## Calculated values of distance to the site's neighbours, change in volume per atom and substitution energy for point defects in crystals that contain zinc

The following table reports calculated distance to the site's neighbours, change in volume per atom and substitution energy for 8 point defects in crystals that contain zinc, obtained with PET-OMat-S in UPET.

```
crystal     crystal structure                      defect  mean distance to neighbours (Å)  change in volume (%)  substitution energy (eV)
ZnSnBi2O6                  R3  Ti-doped, cell of 40 atoms                            2.054                 -2.12                    -3.506
HfZn2SnO6                  R3  Al-doped, cell of 40 atoms                            1.887                 -1.18                    -2.904
MgZn3Cd2O6               P3m1  Ag-doped, cell of 36 atoms                            2.254                 -0.41                     2.455
MgZn3O4                  P3m1  Al-doped, cell of 48 atoms                            1.816                 -0.35                    -2.817
Zn4TeS3                 P-43m   I-doped, cell of 32 atoms                            2.763                  0.62                     0.630
MgZnCd3Te5                R3m  Bi-doped, cell of 30 atoms                            2.830                  0.76                     2.253
Mg3ZnN                  Pm-3m  In-doped, cell of 35 atoms                            3.077                  1.12                    -0.039
Cu2ZnSnS4               I-42m  Zr-doped, cell of 32 atoms                            2.434                  3.03                    -0.748
```

The distance to the site's neighbours and the change in volume per atom are positively correlated: where the distance to the site's neighbours is larger, the change in volume per atom is usually larger too. Comparing Ti-doped ZnSnBi2O6 and Al-doped MgZn3O4 shows a deviation from this behaviour, since Ti-doped ZnSnBi2O6 combines a larger distance to the site's neighbours (2.054 Å against 1.816 Å) with a change in volume per atom that is smaller (-2.12 % against -0.35 %).

Each defect is neutral, and its energy is stated for atoms exchanged with the pure elements.